Using VASP at the G0W0@PBEsol level, I obtained the band gaps of 9 crystals that contain oxygen, as listed below. The structures used here had already been relaxed with PBE+D3(BJ). I obtained the mean atomic mass from the formula of each crystal, not from the calculations.

```json
[
  {"crystal": "SnO2", "structure": "CdI2 type", "band gap (eV)": 3.2, "mean atomic mass (u)": 50.2},
  {"crystal": "Bi2IBrO2", "structure": "P4mm", "band gap (eV)": 2.6, "mean atomic mass (u)": 109.5},
  {"crystal": "WMoO4", "structure": "P-6m2", "band gap (eV)": 1.2, "mean atomic mass (u)": 57.3},
  {"crystal": "RbHO", "structure": "P2_1/m", "band gap (eV)": 5.7, "mean atomic mass (u)": 34.2},
  {"crystal": "MgZrO3", "structure": "P4mm", "band gap (eV)": 3.7, "mean atomic mass (u)": 32.7},
  {"crystal": "LiHO", "structure": "P2_1/m", "band gap (eV)": 7.4, "mean atomic mass (u)": 8.0},
  {"crystal": "BiClO", "structure": "P4/nmm", "band gap (eV)": 3.6, "mean atomic mass (u)": 86.8},
  {"crystal": "BiIO", "structure": "P4/nmm", "band gap (eV)": 2.5, "mean atomic mass (u)": 117.3},
  {"crystal": "LiNO3", "structure": "R3m", "band gap (eV)": 6.2, "mean atomic mass (u)": 13.8}
]
```

In this table LiHO has the largest band gap, 7.4 eV, and WMoO4 the smallest, 1.2 eV. Crystals with a larger band gap mostly have a lower mean atomic mass. The tendency does not hold for Bi2IBrO2 and WMoO4: although the band gap of Bi2IBrO2 (2.6 eV) is larger than that of WMoO4 (1.2 eV), the mean atomic mass of Bi2IBrO2 (109.5 u) is higher than that of WMoO4 (57.3 u).